Elastic constant C12 and volume per atom across crystals that contain europium

What follows are the calculated elastic constant C12 and volume per atom of 16 crystals that contain europium. The method was MACE-MPA-0, and the program was MACE 0.3.16. The calculations did not produce the mean atomic mass. It follows from the formula of each crystal.

| crystal | C12 (GPa) | volume per atom (Å³) | mean atomic mass (u) |
|---|---|---|---|
| Eu3In4Pd4 (I-43m) | 56 | 25.531 | 122 |
| EuPdSb (P6_3/mmc) | 89 | 25.453 | 127 |
| EuGaRu2As (I4mm) | 68 | 19.043 | 100 |
| EuTiSO2 (P4/mmm) | 136 | 15.146 | 53 |
| Eu3CdO4 (Pm-3m) | 53 | 15.790 | 79 |
| SrEu3O4 (Pm-3m) | 47 | 16.778 | 76 |
| EuSnSO2 (P4/mmm) | 96 | 17.206 | 67 |
| CaEu (WC type) | 14 | 42.823 | 96 |
| EuS (rock salt) | 15 | 25.119 | 92 |
| EuAl2GaAs (P3m1) | 32 | 22.867 | 70 |
| LaEuO3 (P3m1) | 96 | 15.915 | 68 |
| EuPdRuAs2 (P4/nmm) | 85 | 19.325 | 102 |
| Eu2ZnAl3 (R-3m) | 20 | 21.688 | 75 |
| CaEuTi2O6 (P4/mmm) | 107 | 12.026 | 38 |
| Eu2Al3In (R-3m) | 17 | 23.381 | 83 |
| EuYAl6Ru4 (P6/mmm) | 77 | 17.545 | 67 |

The elastic constant C12 and the volume per atom mostly pull in opposite directions. A higher elastic constant C12 usually comes with a smaller volume per atom. EuPdSb and SrEu3O4 go against this tendency. EuPdSb has the higher elastic constant C12, 89 GPa against 47 GPa. Yet its volume per atom is larger, 25.453 Å³ against 16.778 Å³.

A similar case involves Eu3In4Pd4 and Eu2ZnAl3. Here Eu3In4Pd4 has the higher elastic constant C12 of the two, 56 GPa compared with 20 GPa. But its volume per atom, 25.531 Å³, is larger than the 21.688 Å³ found for Eu2ZnAl3. At the top of the elastic constant C12 scale sits EuTiSO2, with 136 GPa. At the bottom sits CaEu, with 14 GPa.